## Crystals of space group P-42m: minimum direct gap, longitudinal speed of sound and lattice parameter c

The following table contains the minimum direct gap, longitudinal speed of sound and lattice parameter c of 8 crystals of space group P-42m. All values are calculated, using r2SCAN in VASP 6.6.1.

| crystal | minimum direct gap (eV) | longitudinal speed of sound (km/s) | c (Å) |
|---|---|---|---|
| Al4SbAsP2 | 0.890 | 6.407 | 5.7040 |
| Si5GeSn2 | 0.540 | 6.059 | 5.7809 |
| Al4SbAs2P | 0.950 | 6.023 | 5.7475 |
| Si5Sn2Pb | 0.227 | 5.140 | 5.8870 |
| Ga4SbAs2P | 0.527 | 5.056 | 5.7253 |
| In4SbAsP2 | 0.172 | 4.315 | 6.1278 |
| Al4Bi2SbAs | 0.763 | 4.307 | 6.1521 |
| Cd4TeSe2S | 0.948 | 3.612 | 6.1852 |

In most cases, a crystal with a larger lattice parameter c has a lower longitudinal speed of sound. Si5GeSn2 and Ga4SbAs2P run against this tendency. Si5GeSn2 has the larger lattice parameter c of the two (5.7809 Å against 5.7253 Å), yet its longitudinal speed of sound is higher (6.059 km/s against 5.056 km/s).